Here we look at 15 crystals of space group C2/m that contain oxygen. Their volume per atom and band gap were calculated with PBEsol in Quantum ESPRESSO 7.5 and are given in the table. It is well known that PBEsol usually underestimates band gaps compared with measurement.

| crystal | volume per atom (Å³) | band gap (eV) |
|---|---|---|
| BaCa3O4 | 15.42 | 2.95 |
| LaAlAg2O4 | 14.79 | 1.46 |
| La2Ta2O9 | 14.66 | 0.00 |
| LaAlO3 | 14.10 | 2.99 |
| KSc2CuO4 | 13.36 | 2.63 |
| Li5In3O4 | 13.27 | 0.00 |
| LiCu7O4 | 12.41 | 0.96 |
| Sr2NbRuO6 | 12.34 | 0.00 |
| Ga2InCu3O6 | 11.73 | 0.68 |
| Ca2Mn3O8 | 11.34 | 0.85 |
| Mg4ZrTiO8 | 11.25 | 3.01 |
| TiIr3O8 | 10.56 | 0.00 |
| Al2Ga2GeO8 | 10.29 | 2.99 |
| NaCrO2 | 10.01 | 1.45 |
| Li2CO3 | 8.85 | 4.47 |

We see no clear link between the volume per atom and the band gap among these crystals.